Values for maximum atomic spin moments of 10 crystals that contain vanadium come from r2SCAN+D3(BJ)-ATM calculations run in the unnamed code. The crystal structures used here were relaxed with PBE first. The mean atomic mass needs no calculation, just the formula.

```
crystal   structure  max. spin moment of an atom (μB)  mean atomic mass (u)
Ti2TaVO8         P1                              1.43                  38.0
TaVSe5           Pm                              1.32                  89.5
NbV2O6        P-3m1                              1.28                  32.3
NbVO4          Pmma                              1.16                  34.6
VNCl           Cmmm                              1.01                  33.5
VO2            C2/m                              0.95                  27.6
TiVO4         I-4m2                              0.86                  27.1
TiVO4          Imm2                              0.83                  27.1
TiVO4            Pc                              0.81                  27.1
TiVO4        Pmn2_1                              0.77                  27.1
```

Crystals with a larger maximum atomic spin moment mostly have a higher mean atomic mass too. Compare Ti2TaVO8 and TaVSe5: the maximum atomic spin moment of Ti2TaVO8 is larger (1.43 μB against 1.32 μB), while its mean atomic mass is lower (38.0 u against 89.5 u). Averaged over the 5 crystals that contain titanium, the maximum atomic spin moment is 0.94 μB, against 1.14 μB for the rest.